Using the unnamed code at the HSE06 level, we obtained the mean nearest-neighbour distance and density of 9 crystals that contain silicon, as listed below. The mean atomic mass is not a calculated quantity but follows directly from the chemical formula.

```
crystal	structure	mean atomic mass (u)	mean nearest-neighbour distance (Å)	density (g/cm³)
Sc2AlSi2	Immm	34.61	2.567	3.3
PdSi2	Pnnm	54.20	2.393	5.8
Zn4SiGe3O12	R3	34.97	1.867	6.3
Pd3PtSi8	C2/m	61.59	2.392	6.5
HfSiO4	I4_1/amd	45.10	1.705	6.9
ZrRuSi	Ima2	73.46	2.566	7.8
CoNi2W2Si4	P3m1	72.93	2.328	8.8
PdPt3Si4	P-1	100.50	2.416	11.3
Hf3TaSiGe	Aem2	136.19	2.701	12.4
```

Across the table, density and mean atomic mass broadly rise together. Exceptions do occur. Zn4SiGe3O12 has a higher density than PdSi2 (6.3 g/cm³ against 5.8 g/cm³), yet its mean atomic mass is lower (34.97 u against 54.20 u). Although its atoms are heavier, PdSi2 is the less dense of the two because they take up more room: 15.627 Å³ per atom against 9.187 Å³ for Zn4SiGe3O12. Since density is mean atomic mass over volume per atom, the larger volume outweighs the higher mass. Hf3TaSiGe shows the highest density in the set, 12.4 g/cm³, and Sc2AlSi2 the lowest, 3.3 g/cm³.